Band gaps of crystals that contain oxygen

Calculations with HSEsol, run in VASP, provide the band gaps of the 16 crystals that contain oxygen in the table below. Before these calculations, the crystal structures were relaxed with PBE. The mean atomic mass in the table follows from the formula rather than from the calculations.

```
crystal        structure  mean atomic mass (u)  band gap (eV)
SnO2                Pbca                  50.2          2.528
Na12CuAgAu2O8       Amm2                  40.4          2.941
SiCO4                I-4                  17.3          8.786
Na2NbSbO6             R3                  35.7          4.178
ZrGeO4             I-4m2                  38.0          4.444
TiO2            I4_1/amd                  26.6          3.535
GeSnBi2O7           Imma                  65.6          3.614
ScSbO4              Cmmm                  38.5          2.987
Mg2ZrHfO6             R3                  41.4          6.355
NaLaO2          I4_1/amd                  48.5          4.448
TiO2            fluorite                  26.6          2.512
Y3AlO6                R3                  39.0          6.073
ScPb2BiO6          Fm-3m                  76.4          3.260
Na6CuAuO4           Cmmm                  38.5          2.959
Li2TiWO6              R3                  34.2          4.274
LiGaInCuO4          P3m1                  39.9          1.422
```

Of all entries, SiCO4 has the largest band gap, at 8.786 eV, and LiGaInCuO4 the smallest band gap, at 1.422 eV. The data give no clear link between the mean atomic mass and the band gap. Splitting the table, we find a mean band gap of 2.441 eV for the 3 crystals that contain copper and of 4.384 eV for all others.